### Densities of states near the Fermi level for crystals of two elements

For 7 crystals of two elements, the table lists densities of states near the Fermi level as calculated at the PBE level in Elk. The crystal structures were relaxed beforehand with PBEsol. Unlike the other columns, the mean atomic mass is fixed by the formula.

| crystal | structure | mean atomic mass (u) | DOS within 0.2 eV of the Fermi level (states/eV per atom) |
|---|---|---|---|
| RuW7 | Im-3m | 173 | 0.69 |
| WN | wurtzite | 99 | 0.67 |
| TiCd | P4/nmm | 80 | 0.61 |
| GaAs | rock salt | 72 | 0.55 |
| Al2Cu | I4/mcm | 39 | 0.34 |
| PdSi | P2_13 | 67 | 0.31 |
| WO2 | P4_2/mnm | 72 | 0.25 |

Where the mean atomic mass is higher, the density of states near the Fermi level tends to be higher too. WO2 goes against this. Its mean atomic mass is higher than that of Al2Cu (72 u against 39 u), yet its density of states near the Fermi level is lower (0.25 states/eV per atom against 0.34 states/eV per atom). Of all entries, RuW7 shows the highest density of states near the Fermi level (0.69 states/eV per atom) and WO2 the lowest (0.25 states/eV per atom).